Reading a table of maximum zone-centre phonon frequency without LO shift and Young's modulus for crystals of space group Pmn2_1

We calculated the maximum zone-centre phonon frequency without LO shift and Young's modulus of 19 crystals of space group Pmn2_1 with SevenNet-l3i5, running the calculations in SevenNet 0.13.0. The table gathers the results. The mean atomic mass was not calculated in the usual sense. You can get it from the formula alone.

```
crystal     max. phonon at Γ, no LO shift (cm⁻¹)  mean atomic mass (u)  Young's modulus (GPa)
TiNbO4                                       605                    34                  214.6
SrCaH4                                      1121                    22                   61.1
NiPdSiGe                                     364                    66                   93.4
PbSO4                                       1046                    51                   42.2
HfNiSi2                                      409                    73                   92.8
Ti2NiPtSi2                                   413                    68                  177.2
ScTaO4                                       954                    48                   67.4
NiIrSiGe                                     309                    88                  110.2
FeBiCl                                       314                   100                   36.4
NiPdGe2                                      241                    78                   84.6
PdPtSiGe                                     359                   101                   81.6
Co2ReWP2                                     419                    92                  170.6
ZrTiSi2                                      412                    49                  194.5
ZrNiSi2                                      415                    52                  105.9
NiIrGe2                                      254                    99                  107.2
HfTiN                                        476                    80                  224.5
CrCoB2                                       754                    33                  260.8
Cu2HgSiO4                                    886                    52                   70.5
Li2ZnSiS4                                    509                    29                   48.7
```

Sort the rows by mean atomic mass and the maximum zone-centre phonon frequency without LO shift mostly drops as you go, so a higher mean atomic mass usually means a lower maximum zone-centre phonon frequency without LO shift. The trend breaks for PbSO4 and Li2ZnSiS4: PbSO4 has a higher mean atomic mass (51 u, against 29 u for Li2ZnSiS4), but the maximum zone-centre phonon frequency without LO shift of PbSO4 is higher, at 1046 cm⁻¹ against 509 cm⁻¹. A close match in mean atomic mass does not mean a close match in maximum zone-centre phonon frequency without LO shift. With 51 u and 52 u, PbSO4 and ZrNiSi2 are nearly equal in mean atomic mass, yet their maximum zone-centre phonon frequency without LO shift is 1046 cm⁻¹ and 415 cm⁻¹.